Change in volume per atom and distance to the site's neighbours for a set of point defects in crystals that contain arsenic

The table lists the change in volume per atom and distance to the site's neighbours of 13 point defects in crystals that contain arsenic. All values were calculated with PBE in VASP.

```
crystal,crystal structure,defect,change in volume (%),mean distance to neighbours (Å)
BaCo2As2,I4/mmm,25% Zn,3.852,2.487
GaAlAs2,Pmn2_1,"Pb-doped, cell of 32 atoms",2.780,2.785
ScAlAs2,R-3m,"Sn-doped, cell of 28 atoms",2.668,2.837
BaFeCoAs2,I-4m2,"Mo-doped, cell of 25 atoms",2.052,2.450
Al2AsP,P3m1,"Te-doped, cell of 36 atoms",1.411,2.687
AlGaAsN,Pmm2,12.5% Si,0.463,1.790
RuAs2,Pnnm,"Ir-doped, cell of 24 atoms",0.427,2.510
In2SbAs,P-4m2,"12.5% Ge, +2% biaxial strain in the (001) plane",0.192,2.702
GaInAs2,P-4m2,25% Ge,0.183,2.587
TaNbAsP,Pmm2,12.5% Ti,-0.107,2.546
TaNb3AsP3,Pmm2,16.7% S,-0.307,2.546
ZnSnAs2,I-42d,25% S,-1.313,2.557
Al3SbAs2,P3m1,16.7% Be,-4.406,2.382
```

In this table, the change in volume per atom does not follow the distance to the site's neighbours in any clear way. The distance to the site's neighbours is largest for Sn-doped ScAlAs2 (2.837 Å) and smallest for AlGaAsN with 12.5% Si (1.790 Å). For BaCo2As2 with 25% Zn, the distance to the site's neighbours is 2.487 Å and the change in volume per atom is 3.852 %. For Ir-doped RuAs2, they are 2.510 Å and 0.427 %. So the distance to the site's neighbours matches closely, but the change in volume per atom clearly differs.